# Table of sheets that contain titanium with electron affinity and ionisation energy

Below are electron affinity and ionisation energy for 8 sheets that contain titanium. All numbers come from our own LDA calculations in GPAW. The structures come from an earlier relaxation with r2SCAN+D3(BJ), a different method from the one used here.

```
crystal             form  electron affinity (eV)  ionisation energy (eV)
TiSn3SeS7   single layer                   6.223                     6.6
HfTiS4          2 layers                   5.875                     6.3
Hf2TiS6         2 layers                   5.847                     6.3
Hf2TiSe3S3      2 layers                   5.703                     5.8
HfTiSe2S2   single layer                   5.687                     5.7
Zr2HfTiSe8      2 layers                   5.599                     5.6
Zr2TiSe6    single layer                   5.559                     5.6
TiS3        single layer                   5.380                     5.5
```

The ionisation energy spans from 5.5 eV for TiS3 to 6.6 eV for TiSn3SeS7. The electron affinity and the ionisation energy tend to rise together here: a larger electron affinity usually comes with a higher ionisation energy.